# Computed distance to the site's neighbours and change in volume per atom across point defects in crystals that contain germanium

Listed below are the distance to the site's neighbours and change in volume per atom of 16 point defects in crystals that contain germanium. The numbers come from calculations with PET-OMAD-S as the method and UPET as the code.

| crystal | crystal structure | defect | mean distance to neighbours (Å) | change in volume (%) |
|---|---|---|---|---|
| Si3Ge4Sn | Cm | 12.5% C | 2.074 | -7.7 |
| Ca2CdGe | Fmmm | 12.5% Hf | 3.286 | -4.0 |
| Si5Ge2SnC4 | P3m1 | 12.5% P | 2.190 | -0.4 |
| GeSn | zinc blende | 6.25% In | 2.620 | -0.1 |
| TiWGe2 | Pmm2 | 12.5% Ga | 2.798 | -0.1 |
| WSiGe | Cm | Al-doped, cell of 45 atoms | 2.665 | -0.1 |
| CaNiGeH | P4/nmm | 12.5% Ga | 2.353 | 0.1 |
| Si9GeC2 | P3m1 | 11.1% As | 2.414 | 0.6 |
| Si5Ge4C | I-4m2 | 20% Ga | 2.454 | 1.1 |
| Si5Ge | P3m1 | Sb-doped, cell of 36 atoms | 2.562 | 1.3 |
| Si5Ge4Sn | R3m | 8.33% Sb | 2.594 | 1.8 |
| Zn2Ge2As3P | C2 | Bi-doped, cell of 32 atoms | 2.698 | 2.6 |
| Si2Ge5 | C2/m | 10% Sb | 2.630 | 4.4 |
| Ti3NbSi2Ge2 | Pmmm | 25% Sb | 2.902 | 4.7 |
| Si3Ge3N8 | R-3m | In-doped, cell of 28 atoms | 2.117 | 4.8 |
| Ti4Si5Ge3 | C2 | 20% Sb | 2.785 | 6.1 |

The largest change in volume per atom in this set belongs to Ti4Si5Ge3 with 20% Sb (6.1 %) and the smallest to Si3Ge4Sn with 12.5% C (-7.7 %). Sorting by distance to the site's neighbours does not put the change in volume per atom values into any recognisable order. With a distance to the site's neighbours of 2.798 Å for TiWGe2 with 12.5% Ga and 2.785 Å for Ti4Si5Ge3 with 20% Sb, the two crystals are almost alike in this respect, yet their change in volume per atom differs markedly, -0.1 % compared with 6.1 %.